Calculated longitudinal speed of sound, Debye temperature, density and Young's modulus of crystals that contain tin

The table lists the calculated longitudinal speed of sound, Debye temperature, density and Young's modulus of 15 crystals that contain tin, obtained at the PET-OMat-S+D3(BJ) level with UPET.

<table>
<tr><th>crystal</th><th>structure</th><th>longitudinal speed of sound (km/s)</th><th>elastic Debye temperature (K)</th><th>density (g/cm³)</th><th>Young's modulus (GPa)</th></tr>
<tr><td>Cs2SnBr6</td><td>Fm-3m</td><td>2.1</td><td>113</td><td>4.4</td><td>14.36</td></tr>
<tr><td>K4SnI6</td><td>Pbam</td><td>2.4</td><td>126</td><td>3.9</td><td>17.04</td></tr>
<tr><td>Cs4Sn3PbBr12</td><td>Im-3m</td><td>2.8</td><td>142</td><td>4.3</td><td>23.72</td></tr>
<tr><td>Cd5SnSeS5</td><td>Cm</td><td>3.4</td><td>180</td><td>4.9</td><td>33.96</td></tr>
<tr><td>Cd4SnS6</td><td>Cc</td><td>3.6</td><td>224</td><td>4.7</td><td>46.41</td></tr>
<tr><td>SnSO</td><td>P2_13</td><td>4.8</td><td>259</td><td>5.8</td><td>60.67</td></tr>
<tr><td>TiSnS4</td><td>Imma</td><td>4.7</td><td>324</td><td>3.9</td><td>70.69</td></tr>
<tr><td>Cd2Sn2AsP3</td><td>C2</td><td>4.4</td><td>266</td><td>5.0</td><td>73.29</td></tr>
<tr><td>SiGeSn2</td><td>R3m</td><td>4.3</td><td>275</td><td>5.0</td><td>79.55</td></tr>
<tr><td>Ge3Sn3N8</td><td>R3</td><td>5.6</td><td>412</td><td>6.1</td><td>137.94</td></tr>
<tr><td>Ge2SnN4</td><td>P2_1/m</td><td>6.6</td><td>464</td><td>5.5</td><td>161.88</td></tr>
<tr><td>Mg4SiGeSn2N8</td><td>P1</td><td>7.2</td><td>557</td><td>4.5</td><td>177.02</td></tr>
<tr><td>WSnO5</td><td>C2</td><td>5.5</td><td>441</td><td>7.5</td><td>178.12</td></tr>
<tr><td>Li2WSnO6</td><td>R3</td><td>6.2</td><td>542</td><td>6.5</td><td>208.55</td></tr>
<tr><td>SnO2</td><td>Pa-3</td><td>6.8</td><td>551</td><td>7.3</td><td>262.30</td></tr>
</table>

The longitudinal speed of sound ranged from 2.1 km/s for Cs2SnBr6 to 7.2 km/s for Mg4SiGeSn2N8. The longitudinal speed of sound and the Debye temperature tended to go up together in this table. Not every pair followed this tendency. SnSO had the higher longitudinal speed of sound (4.8 km/s against 4.3 km/s for SiGeSn2), yet its Debye temperature was lower: 259 K against 275 K. Among the 3 crystals that contain nitrogen, the longitudinal speed of sound averaged 6.5 km/s, against 4.2 km/s among the rest.